A survey of mean nearest-neighbour distance and density in crystals of three elements

The following table gathers calculated values of the mean nearest-neighbour distance and density for 13 crystals of three elements. All of them come from optB88-vdW calculations carried out in VASP 6.6.1.

| crystal | structure | mean nearest-neighbour distance (Å) | density (g/cm³) |
|---|---|---|---|
| LaTiO3 | cubic perovskite | 2.137 | 6.34 |
| SrCrO2 | P4/mmm | 2.137 | 5.22 |
| KFeF3 | P4/mmm | 2.220 | 3.63 |
| LaLuF6 | P2/m | 2.260 | 5.70 |
| ZrV2C | Cmcm | 2.285 | 6.61 |
| Ga2PN | P4/mmm | 2.394 | 5.53 |
| TaNiSi | half-Heusler | 2.455 | 9.76 |
| LiAl2Rh | Heusler | 2.612 | 4.96 |
| LuScS2 | P4/mmm | 2.653 | 6.31 |
| GeSnSe4 | P2/m | 2.661 | 5.61 |
| Zr2PdSb3 | P-4m2 | 2.931 | 7.94 |
| K2BrCl | P4/mmm | 3.338 | 2.81 |
| Cs2BrCl | P4/mmm | 3.634 | 4.28 |

In this table, the mean nearest-neighbour distance and the density show no clear relation to each other.